# Volume per atom and effective electron mass of crystals of space group P4mm that contain oxygen

The table lists the volume per atom and effective electron mass of 9 crystals of space group P4mm that contain oxygen, all calculated with r2SCAN in VASP 6.6.1.

```
crystal,volume per atom (Å³),electron mass (mₑ)
LaAg2BiSe2O2,19.60,0.2
CaHfPb2O6,14.63,0.3
SrTiPb2O6,14.16,0.3
ZrHfPb2O6,14.39,0.3
HfSnPb2O6,13.94,0.3
MgZrO3,14.13,0.5
SrCaTi2O6,11.76,0.6
BaTiO3,13.10,0.7
CaTi2SnO6,12.61,0.9
```

As the volume per atom goes up, the effective electron mass mostly goes down. MgZrO3 breaks this: its volume per atom is larger than that of HfSnPb2O6, 14.13 Å³ against 13.94 Å³, yet its effective electron mass is larger, 0.5 mₑ against 0.3 mₑ. The largest volume per atom belongs to LaAg2BiSe2O2, at 19.60 Å³, and the smallest volume per atom to SrCaTi2O6, at 11.76 Å³. The mean volume per atom is 12.91 Å³ for the 4 crystals that contain titanium and 15.34 Å³ for all the others.